### Computed electron affinity, ionisation energy, surface energy and band gap of films that contain calcium

Here 8 films that contain calcium are listed with electron affinity, ionisation energy, surface energy and band gap. These values were calculated in VASP with LDA.

```
crystal          crystal structure    film  electron affinity (eV)  ionisation energy (eV)  surface energy (J/m²)  band gap (eV)
Sr3Ca2O5(010)                 C2/m   7.0 Å                     1.6                    3.64                    1.4           2.08
CaO(110)                 rock salt  13.3 Å                     1.6                    3.94                    1.8           2.38
BaCa2Sb2(11-20)              P-3m1  10.2 Å                     2.8                    3.96                    0.7           1.12
CaZn2Sb2(11-20)              P-3m1   6.6 Å                     3.9                    4.19                    0.7           0.29
CaBe2As2(11-20)              P-3m1   9.5 Å                     3.3                    4.18                    0.9           0.91
CaTe(110)                rock salt   4.5 Å                     2.8                    4.94                    0.7           2.15
Sr2CaF6(11-20)               P-3m1   3.9 Å                     1.4                    7.41                    0.6           6.03
CaZrO3(11-20)                 P3m1   5.3 Å                     1.9                    5.41                    1.4           3.48
```

Crystals with a larger electron affinity mostly have a smaller band gap. The rule has exceptions. The tendency fails for CaZrO3(11-20) and Sr3Ca2O5(010). The electron affinity is 1.9 eV for CaZrO3(11-20) and 1.6 eV for Sr3Ca2O5(010). The band gap is 3.48 eV for CaZrO3(11-20) and 2.08 eV for Sr3Ca2O5(010), so that of CaZrO3(11-20) is larger. At 6.03 eV, Sr2CaF6(11-20) has the largest band gap in the table. At the other end stands CaZn2Sb2(11-20), with 0.29 eV.